Table of shear modulus, elastic constant C12, elastic constant C13 and density for crystals that contain niobium

The shear modulus, elastic constant C12, elastic constant C13 and density listed here for 9 crystals that contain niobium are calculated values (optB88-vdW, CP2K 2026.2). Such calculations cannot tell whether all of these crystals can be prepared. Some of them are known only on paper.

| crystal | shear modulus (GPa) | C12 (GPa) | C13 (GPa) | density (g/cm³) |
|---|---|---|---|---|
| NbMo3 (P4/mmm) | 103 | 145 | 142.8 | 9.60 |
| NbMoN2 (P-6m2) | 182 | 168 | 193.4 | 8.39 |
| NbN (NiAs type) | 174 | 258 | 155.8 | 8.24 |
| NbAs (I4_1md) | 80 | 130 | 106.9 | 7.73 |
| NbWTe2Se2 (P3m1) | 21 | 36 | 11.0 | 7.61 |
| NbWSe2S2 (P3m1) | 30 | 53 | 11.4 | 6.74 |
| NbP (I4_1md) | 104 | 137 | 120.0 | 6.35 |
| NbP (WC type) | 109 | 111 | 135.9 | 6.31 |
| NbWMo2S8 (P-6m2) | 36 | 63 | 12.4 | 5.41 |

The elastic constant C13 is highest for NbMoN2 (193.4 GPa) and lowest for NbWTe2Se2 (11.0 GPa). On the whole, the shear modulus is higher for crystals whose elastic constant C13 is higher. An exception: NbMo3 has a higher elastic constant C13 than NbP (I4_1md) (142.8 GPa against 120.0 GPa), yet its shear modulus is lower (103 GPa against 104 GPa).